Mean nearest-neighbour distance and work function of films that contain hafnium

Calculated mean nearest-neighbour distance and work function for 6 films that contain hafnium. Method: PBE. Code: VASP.

| crystal | crystal structure | film | mean nearest-neighbour distance (Å) | work function (eV) |
|---|---|---|---|---|
| Hf5Ga4Sn6(0001) | – | 13 Å, Ga at the surface | 2.888 | 3.661 |
| Hf2CrN3(10-10) | P-3m1 | 5.5 Å | 2.014 | 3.515 |
| HfC(001) | rock salt | 14.0 Å | 2.277 | 4.045 |
| HfPd3(0001) | P6_3/mmc | 11.6 Å | 2.742 | 4.885 |
| HfTiN2(100) | P4/nmm | 4.7 Å | 2.081 | 3.524 |
| HfTiNi2Si4(100) | – | 8 Å, Hf at the surface | 2.416 | 4.075 |

The work function of HfPd3(0001) is the largest here, 4.885 eV. That of Hf2CrN3(10-10) is the smallest, 3.515 eV. Where the work function is larger, the mean nearest-neighbour distance is mostly larger as well. Not all pairs follow. For HfTiNi2Si4(100), work function is 4.075 eV and mean nearest-neighbour distance is 2.416 Å. For Hf5Ga4Sn6(0001), work function is 3.661 eV and mean nearest-neighbour distance is 2.888 Å. So the larger work function comes with the smaller mean nearest-neighbour distance here.